We calculate the Fermi velocity and density of states near the Fermi level of 8 crystals with the bcc structure with LDA (VWN) in FLEUR MaX-R8.1 and collect the values in the table below. The calculations start from structures already relaxed with r2SCAN.

| crystal | mean Fermi velocity (×10⁵ m/s) | DOS within 0.2 eV of the Fermi level (states/eV per atom) |
|---|---|---|
| Ru | 3.634 | 1.976 |
| Zr | 4.028 | 1.837 |
| Nb | 5.469 | 1.573 |
| Ta | 5.885 | 1.387 |
| Cr | 5.373 | 0.711 |
| Sb | 13.913 | 0.635 |
| Mo | 7.909 | 0.629 |
| Ag | 13.646 | 0.286 |

A higher Fermi velocity tends to go with a lower density of states near the Fermi level. Compare Nb with Cr: Nb has the higher Fermi velocity (5.469 ×10⁵ m/s versus 5.373 ×10⁵ m/s) but the higher density of states near the Fermi level (1.573 states/eV per atom versus 0.711 states/eV per atom). Ru has the highest density of states near the Fermi level in the table, 1.976 states/eV per atom, and Ag the lowest, 0.286 states/eV per atom.